The mean nearest-neighbour distance and density of 11 crystals that contain molybdenum are listed in the table below. All values were calculated with RPBE in SIESTA.

| crystal | mean nearest-neighbour distance (Å) | density (g/cm³) |
|---|---|---|
| MoSnO4F2 (Pmmm) | 1.94 | 4.1 |
| Al2Mo (CdI2 type) | 2.62 | 5.4 |
| Sr3Mo2O7 (I4/mmm) | 2.17 | 5.6 |
| YMoSi (P4/nmm) | 2.75 | 5.9 |
| Ti2VMo2N5 (I4mm) | 2.11 | 6.9 |
| TiAlMo6 (Pm-3) | 2.59 | 8.4 |
| HfTiMoN3 (P3m1) | 2.19 | 9.4 |
| NbMo7 (C2/m) | 2.76 | 9.7 |
| Ni6WMo (P-6m2) | 2.55 | 10.7 |
| NbWMo2 (Imm2) | 2.77 | 11.7 |
| TaWMo2 (P2/m) | 2.77 | 13.9 |

A broad positive relation between density and mean nearest-neighbour distance is seen: the crystals with a higher density mostly show a larger mean nearest-neighbour distance. Counter to the trend, Ti2VMo2N5 shows a mean nearest-neighbour distance of 2.11 Å, which is smaller than the 2.62 Å found for Al2Mo, even though Ti2VMo2N5 has the higher density (6.9 g/cm³ against 5.4 g/cm³). The synthesizability of these crystals is not addressed by calculations of this kind, and some are known only on paper.